Crystals of space group P2_1/c: formation energy, effective hole mass and volume per atom from calculations

Let's start with the table. It holds the formation energy, effective hole mass and volume per atom of 11 crystals of space group P2_1/c, all computed with r2SCAN in the unnamed plane-wave code.

| crystal | formation energy (eV/atom) | hole mass (mₑ) | volume per atom (Å³) |
|---|---|---|---|
| SrMgO4 | -1.9131 | 2.5 | 11.98 |
| ZrTiO4 | -3.4799 | 2.5 | 11.58 |
| ZrGeO4 | -2.6678 | 1.9 | 10.98 |
| MgInPO5 | -2.4092 | 4.2 | 12.75 |
| NaSb | -0.4528 | 0.7 | 29.83 |
| HgP4 | 0.0144 | 0.3 | 21.73 |
| BaSnS2 | -1.5270 | 0.5 | 29.66 |
| CaMgO4 | -1.9619 | 2.0 | 11.07 |
| SrSnS2 | -1.5061 | 0.3 | 26.67 |
| IrSnSe | -0.4580 | 0.3 | 20.37 |
| ScAl2GaO6 | -2.9368 | 1.5 | 9.80 |

As a rough pattern, crystals with a higher formation energy also tend to have a larger volume per atom, though not every pair follows it. ZrGeO4 and ZrTiO4 go against the trend. ZrGeO4 has the higher formation energy of the two (-2.6678 eV/atom versus -3.4799 eV/atom), but its volume per atom of 10.98 Å³ is smaller than the 11.58 Å³ we get for ZrTiO4.

If you scan the formation energy column, the top value belongs to HgP4 with 0.0144 eV/atom and the bottom value to ZrTiO4 with -3.4799 eV/atom. For NaSb and IrSnSe the formation energy is almost equal, -0.4528 eV/atom versus -0.4580 eV/atom. The volume per atom is not: 29.83 Å³ versus 20.37 Å³. For the 6 crystals that contain oxygen, the formation energy averages -2.5614 eV/atom, compared with -0.7859 eV/atom for the remaining ones.